This table covers 10 crystals of space group Pmmn. Listed are band gap and mean nearest-neighbour distance, calculated at the PBE+D3(BJ) level with VASP 6.6.1.

```
crystal,band gap (eV),mean nearest-neighbour distance (Å)
InClO,2.4,2.2845
NbWS4,0.0,2.4172
CaCdF4,4.2,2.3628
CdSnSbI,0.0,3.0659
TiBrN,0.6,2.1989
TaMoS4,0.0,2.4204
Ta2Se5,0.5,2.3906
ReMoS4,0.0,2.3863
VMoS4,0.0,2.3496
CaMgF4,6.6,2.1498
```

The mean nearest-neighbour distance of CaCdF4 is 2.3628 Å, close to 2.3863 Å for ReMoS4. Their band gap values, 4.2 eV and 0.0 eV, are clearly apart. The table shows a tendency for band gap to be smaller where mean nearest-neighbour distance is larger. An exception: Ta2Se5 has a mean nearest-neighbour distance of 2.3906 Å against 2.3496 Å for VMoS4, so the larger value, but a band gap of 0.5 eV against 0.0 eV, which is larger. The 4 crystals that contain sulfur have a mean band gap of 0.0 eV. The others average 2.4 eV.